In this exercise we look at 14 crystals that contain oxygen. Their minimum direct gaps were calculated with PBEsol+U, using Quantum ESPRESSO, and are listed in the table. The crystal structures were relaxed beforehand with r2SCAN, a different method from the one used for these values. One column is not a calculated result: the mean atomic mass, which is fixed by the formula.

| crystal | structure | mean atomic mass (u) | minimum direct gap (eV) |
|---|---|---|---|
| TiSiGeO6 | P2 | 27.2 | 4.387 |
| Ba2TaInO6 | Fm-3m | 66.6 | 4.284 |
| ZrZnO3 | R-3 | 40.9 | 4.121 |
| BaCaTi2O6 | Amm2 | 36.9 | 2.738 |
| TiSnPb2O6 | Fm-3m | 67.7 | 2.544 |
| CaVAsO6 | Cm | 29.1 | 2.518 |
| VZnAsO6 | Cm | 31.9 | 2.402 |
| ZnGeO3 | Pnma | 37.2 | 2.178 |
| SnSiO4 | Pmn2_1 | 35.1 | 2.058 |
| TiSiO4 | Pmn2_1 | 23.3 | 1.934 |
| ZrTi2Pb3O9 | P4/mmm | 63.5 | 1.871 |
| Sr2TiPbO6 | Amm2 | 52.6 | 1.794 |
| Mg3CdO4 | P-4m2 | 31.2 | 1.681 |
| Hg2SiH2O5 | Imm2 | 51.1 | 1.061 |

- Of all the crystals listed, TiSiGeO6 has the largest minimum direct gap (4.387 eV) and Hg2SiH2O5 the smallest (1.061 eV).
- The mean atomic mass and the minimum direct gap show no clear relation in this table.
- Ba2TaInO6 and TiSnPb2O6 have nearly the same mean atomic mass (66.6 u and 67.7 u), but clearly different values of minimum direct gap: 4.284 eV and 2.544 eV.